## Point defects in crystals that contain silicon: calculated maximum atomic spin moment and maximum gap near the Fermi level

The values in the table were obtained from PBEsol calculations in Quantum ESPRESSO and cover the maximum atomic spin moment and maximum gap near the Fermi level of 8 point defects in crystals that contain silicon.

| crystal | crystal structure | defect | max. spin moment of an atom (μB) | max. gap near the Fermi level (eV) |
|---|---|---|---|---|
| LiSi2N3 | Cmc2_1 | H interstitial, cell of 37 atoms | 0.028 | 3.3 |
| Mg2TiSiO6 | R3 | In-doped, cell of 40 atoms | 0.109 | 3.2 |
| TiSiO4 | P2 | Al-doped, cell of 36 atoms | 0.114 | 3.8 |
| Mg2SiO4 | spinel | Ga-doped, cell of 28 atoms | 0.133 | 4.4 |
| HfSiO4 | P-6m2 | P-doped, cell of 36 atoms | 0.322 | 2.4 |
| SiO2 | P4_2/mnm | P-doped, cell of 24 atoms | 0.325 | 1.3 |
| SiGe2SnO8 | C2 | Ga-doped, cell of 24 atoms | 0.329 | 2.4 |
| SnSiO4 | P2 | 8.33% N | 0.488 | 1.5 |

Ga-doped Mg2SiO4 gave the largest maximum gap near the Fermi level of all the crystals listed (4.4 eV), and P-doped SiO2 gave the smallest maximum gap near the Fermi level (1.3 eV). Across the table, the maximum gap near the Fermi level was generally smaller for crystals whose maximum atomic spin moment was larger. The tendency did not hold for Ga-doped Mg2SiO4 and the H interstitial in LiSi2N3. Although the maximum atomic spin moment of Ga-doped Mg2SiO4 was larger (0.133 μB, compared with 0.028 μB), its maximum gap near the Fermi level came out larger (4.4 eV, compared with 3.3 eV).